Calculated formation energy, volume per atom and net spin moment per atom of crystals of space group R3

Below are formation energy, volume per atom and net spin moment per atom of 11 crystals of space group R3, calculated with PBE using VASP.

| crystal | formation energy (eV/atom) | volume per atom (Å³) | net moment per atom (μB) |
|---|---|---|---|
| KNiP3O9 | −2.031 | 15.2 | 0.143 |
| BaCo2AsPO8 | −1.742 | 13.1 | 0.462 |
| Zn3Ga4Ni7 | −0.304 | 12.4 | 0.000 |
| SrMnFeAsO6 | −1.714 | 12.3 | 0.200 |
| TiRu2BiO6 | −1.383 | 12.0 | 0.100 |
| HfNi2SnO6 | −1.719 | 11.5 | 0.400 |
| FeCo3Si3Ge | −0.456 | 11.3 | 0.129 |
| Cu2GeSnO6 | −1.073 | 11.0 | 0.200 |
| Ti2MnZnO6 | −2.415 | 10.8 | 0.500 |
| Ti2CrNiO6 | −2.290 | 10.2 | 0.404 |
| VMnCrAlO6 | −2.194 | 9.9 | 0.900 |

At the top of the range in net spin moment per atom stands VMnCrAlO6 with 0.900 μB. At the bottom stands Zn3Ga4Ni7 with 0.000 μB. On the whole, formation energy runs against net spin moment per atom: where the net spin moment per atom is larger, the formation energy tends to be lower. HfNi2SnO6 and KNiP3O9 go against this: HfNi2SnO6 has the larger net spin moment per atom of the two (0.400 μB against 0.143 μB), yet its formation energy is higher, −1.719 eV/atom against −2.031 eV/atom. The mean net spin moment per atom is 0.533 μB among the 3 crystals that contain manganese and 0.230 μB among the others.